# Computed surface energy and density of states near the Fermi level of some films that contain nitrogen

For 11 films that contain nitrogen, the following table gives the surface energy and density of states near the Fermi level. All values were calculated with r2SCAN, using the unnamed plane-wave code.

\begin{tabular}{lrrrr}
\hline
crystal & crystal structure & film & surface energy (J/m²) & DOS within 0.2 eV of the Fermi level (states/eV per atom) \\
\hline
Zr2N(100) & rutile & 8.1 Å & 2.49 & 0.899 \\
Cr2N(10-10) & P-31m & 12.3 Å & 2.60 & 0.870 \\
ScCu2N2Cl(11-20) & P-6m2 & 4.8 Å & 0.70 & 0.747 \\
Re3N(11-20) & P-6m2 & 8.4 Å & 3.89 & 0.573 \\
TiN(110) & rock salt & 4.5 Å & 3.13 & 0.488 \\
MoN(11-20) & WC type & 10.0 Å & 2.04 & 0.461 \\
TaMo3N4(10-10) & P-3m1 & 4.9 Å & 1.36 & 0.409 \\
ZrTiNbN3(010) & Imm2 & 8.8 Å & 1.49 & 0.372 \\
TaMoCN(11-20) & P3m1 & 7.3 Å & 2.77 & 0.348 \\
Hf3TiC2N2(110) & P4mm & 4.5 Å & 1.78 & 0.321 \\
Nb2N3(10-10) & P-3m1 & 7.8 Å & 2.10 & 0.222 \\
\hline
\end{tabular}

Of all the crystals listed, Re3N(11-20) has the highest surface energy (3.89 J/m²) and ScCu2N2Cl(11-20) the lowest (0.70 J/m²). The surface energy and the density of states near the Fermi level of these crystals do not appear to be related in any clear way.